Using SevenNet-l3i5 in SevenNet, I worked out the substitution energy, change in volume per atom and distance to the site's neighbours for 12 nickel-doped crystals, and these calculated values make up the table below.

| crystal | crystal structure | defect | substitution energy (eV) | change in volume (%) | mean distance to neighbours (Å) |
|---|---|---|---|---|---|
| YPtBi | half-Heusler | Ni-doped, cell of 24 atoms | 1.0 | -1.50 | 2.86 |
| PtSn2 | fluorite | Ni-doped, cell of 24 atoms | 0.8 | -1.31 | 2.76 |
| KLiTe | P4/nmm | Ni-doped, +1.5% biaxial strain in the (001) plane, cell of 24 atoms | 2.2 | -0.66 | 2.75 |
| AlCuIr | Pmmm | Ni-doped, cell of 24 atoms | 0.2 | -0.72 | 2.68 |
| Al3Pd2 | P-3m1 | Ni-doped, cell of 30 atoms | 0.5 | -1.18 | 2.64 |
| Li3Au | Fm-3m | Ni-doped, cell of 32 atoms | 1.8 | -2.44 | 2.64 |
| AlRu | CsCl type | Ni-doped, cell of 32 atoms | -0.2 | -0.37 | 2.62 |
| Al3Cu2 | P-3m1 | Ni-doped, cell of 30 atoms | -1.2 | -0.77 | 2.59 |
| CdTe | zinc blende | Ni-doped, cell of 32 atoms | 1.3 | -2.63 | 2.51 |
| HfPtSi | Pnma | Ni-doped, cell of 24 atoms | 0.7 | -1.09 | 2.40 |
| ZnS | zinc blende | Ni-doped, cell of 32 atoms | 1.7 | -0.86 | 2.28 |
| GaN | wurtzite | Ni-doped, cell of 36 atoms | 3.4 | -0.12 | 1.99 |

I could not find a clear connection between the substitution energy and the distance to the site's neighbours in these results. The substitution energy is highest for Ni-doped GaN, at 3.4 eV, and lowest for Ni-doped Al3Cu2, at -1.2 eV. If the table is split into the 4 crystals that contain aluminium and the remainder, the mean substitution energy is -0.2 eV for the first group and 1.6 eV for the second. The defect energies are for neutral defects, with atoms exchanged with the pure elements.